### Calculated density, formation energy and lattice parameter a for crystals of space group P3m1 that contain bismuth

For 8 crystals of space group P3m1 that contain bismuth we calculated the density, formation energy and lattice parameter a with PBE in CP2K, and the table collects the results. The column with the mean atomic mass needs no calculation at all. You can read it off the formula.

```
crystal    density (g/cm³)  mean atomic mass (u)  formation energy (eV/atom)   a (Å)
B3BiSbAs              6.76                    73                        0.51  3.7026
CuAuSnBi             10.50                   147                       −0.01  4.4752
ScBiO3                7.14                    60                       −2.08  3.5880
Al3BiAs2              4.55                    73                       −0.25  4.2231
In2BiP                5.89                   117                       −0.03  4.5110
Al2InBi3              6.19                   133                        0.04  4.6495
LaTiBi2O6             7.76                    70                       −1.83  3.7856
AlBiAsP               4.96                    85                       −0.13  3.9854
```

If you scan the lattice parameter a column, the top value belongs to Al2InBi3 with 4.6495 Å and the bottom value to ScBiO3 with 3.5880 Å. If you sort by lattice parameter a, the mean atomic mass tends to climb along with it. It is a tendency, not a strict rule. Not every pair fits. For Al3BiAs2 the lattice parameter a is 4.2231 Å and for AlBiAsP it is 3.9854 Å, so Al3BiAs2 is ahead there. Its mean atomic mass, however, is lower: 73 u for Al3BiAs2, 85 u for AlBiAsP.

One caution: from calculations like these we cannot tell whether all of these crystals can be made, and some of them exist only on paper.